### Volume per atom and density across crystals of space group Fm-3m that contain oxygen

For 10 crystals of space group Fm-3m that contain oxygen the volume per atom and density were computed with PET-OMat-S, using UPET 0.3.1, and the results are listed below.

```
crystal	volume per atom (Å³)	density (g/cm³)
Sr2CaMoO6	14.415	4.7
BaCaMn2O6	11.990	5.3
Sr2ZnMoO6	12.881	5.6
Ba2ZrTiO6	14.101	6.0
Ba2NbFeO6	13.869	6.2
Sr2CdWO6	14.535	6.5
ReWO6	14.029	6.9
Ba2HfTiO6	13.937	7.1
ScPb2SbO6	13.725	8.2
TiMoPb2O6	13.045	8.3
```

The volume per atom is largest for Sr2CdWO6, with 14.535 Å³, and smallest for BaCaMn2O6, with 11.990 Å³. The volume per atom does not say much about the density here. The two do not follow any clear pattern. The density in g/cm³ is 1.6605 times the mean atomic mass in u divided by the volume per atom in Å³.